SevenNet-0 calculations in SevenNet give the bulk modulus and maximum zone-centre phonon frequency without LO shift of the 11 crystals that contain germanium listed here. The mean atomic mass is not a calculated result but follows from the formula.

```
crystal     structure  bulk modulus (GPa)  max. phonon at Γ, no LO shift (cm⁻¹)  mean atomic mass (u)
Si3Ge3N8           C2               220.2                                   895                  29.6
Hf2SiGeO8       I-4m2               205.7                                   937                  48.8
Co3IrSiGe          Pm               167.0                                   389                  78.3
SrCaGe2O6      P4/mmm               166.7                                   695                  36.9
Cd2SiGeN4          Pc               154.7                                   819                  47.7
Mg2GeSnO6          R3               149.1                                   628                  33.6
Si3GeSnC3         R3m               130.7                                   850                  39.0
ZrSi5Ge3C3       P3m1               115.3                                   805                  40.5
Ge11Sn           P3m1                41.7                                   205                  76.5
Ge6SeS5          P2/m                41.1                                   212                  56.3
CsLaAl2Ge2       Pmm2                36.3                                   316                  78.5
```

The highest bulk modulus in the table belongs to Si3Ge3N8, 220.2 GPa, the lowest to CsLaAl2Ge2, 36.3 GPa. As a rule, where the bulk modulus is higher, the maximum zone-centre phonon frequency without LO shift is higher too.

Compare Co3IrSiGe with Si3GeSnC3: bulk modulus 167.0 GPa against 130.7 GPa, maximum zone-centre phonon frequency without LO shift 389 cm⁻¹ against 850 cm⁻¹. The bulk modulus of Co3IrSiGe is higher, and still its maximum zone-centre phonon frequency without LO shift is lower. For the 6 crystals that contain silicon, the mean bulk modulus is 165.6 GPa. For the rest it is 87.0 GPa.